The table lists the distance to the site's neighbours, change in volume per atom and substitution energy of 12 carbon-doped crystals that contain nitrogen, which I calculated with MACE-MPA-0 in MACE 0.3.16.

```
crystal     crystal structure                                                                defect  mean distance to neighbours (Å)  change in volume (%)  substitution energy (eV)
GaN                  wurtzite  C-doped, −0.75% biaxial strain in the (0001) plane, cell of 36 atoms                            1.942                  0.22                       2.7
ZrHfNbN3                 Imm2                                             C-doped, cell of 30 atoms                            2.237                  0.32                       1.1
ZrHf4N5                  R-3m                                             C-doped, cell of 30 atoms                            2.247                  0.33                       1.0
Zr3Hf3N4O6                 Cm                                             C-doped, cell of 32 atoms                            2.159                  0.37                       3.3
ZrHfTiN3                 P3m1                                             C-doped, cell of 24 atoms                            2.260                  0.45                       1.3
SiGe5N8                    Cc                                             C-doped, cell of 28 atoms                            1.894                  0.51                       2.5
Al3GaIn2N6               P3m1                                             C-doped, cell of 36 atoms                            1.986                  0.60                       3.6
ScN                    I4/mmm      C-doped, −3% biaxial strain in the (001) plane, cell of 32 atoms                            2.254                  0.62                       3.8
CdSiN2                 Pna2_1                                             C-doped, cell of 32 atoms                            1.840                  0.64                       2.4
Sc3GeN2              P6_3/mmc                                             C-doped, cell of 36 atoms                            2.270                  0.65                       2.5
HfN               zinc blende                                             C-doped, cell of 32 atoms                            2.144                  0.87                       1.4
GaB2N3                   Imm2                                             C-doped, cell of 30 atoms                            1.633                  1.02                       2.5
```

Across these crystals, the substitution energy shows no clear dependence on the change in volume per atom. At the top of the range in substitution energy is C-doped ScN with 3.8 eV, at the bottom C-doped ZrHf4N5 with 1.0 eV.